**Computed maximum gap near the Fermi level, distance to the site's neighbours and change in volume per atom across point defects in crystals that contain hafnium**

For 7 point defects in crystals that contain hafnium, the table gives the maximum gap near the Fermi level, distance to the site's neighbours and change in volume per atom. These are calculated values, obtained with PBEsol in VASP.

```
crystal   crystal structure                      defect  max. gap near the Fermi level (eV)  mean distance to neighbours (Å)  change in volume (%)
HfSi3O8                  C2   F-doped, cell of 24 atoms                                4.03                             1.65                   1.4
Hf3Si3N8                 R3   O-doped, cell of 28 atoms                                2.51                             1.88                   1.6
HfCoBi         half-Heusler  Ni-doped, cell of 24 atoms                                0.96                             2.67                   0.4
HfSiC2                 P3m1                     8.33% P                                0.99                             2.43                   3.9
HfSnO4                 Cmmm  Si-doped, cell of 24 atoms                                2.30                             1.86                  -4.7
HfTiO4              P-42_1m  Zr-doped, cell of 24 atoms                                2.33                             2.08                   0.4
HfO2                 P2_1/c                      25% Zr                                3.81                             2.15                   0.8
```

The maximum gap near the Fermi level spans a range from 0.96 eV for Ni-doped HfCoBi up to 4.03 eV for F-doped HfSi3O8, which mark the smallest and largest values in the set. The distance to the site's neighbours mostly runs against the maximum gap near the Fermi level. Crystals whose maximum gap near the Fermi level is larger generally show a smaller distance to the site's neighbours. Compare HfO2 with 25% Zr with Si-doped HfSnO4. The maximum gap near the Fermi level is 3.81 eV for HfO2 with 25% Zr and 2.30 eV for Si-doped HfSnO4, so HfO2 with 25% Zr has the larger maximum gap near the Fermi level. Even so, its distance to the site's neighbours is larger: 2.15 Å against 1.86 Å.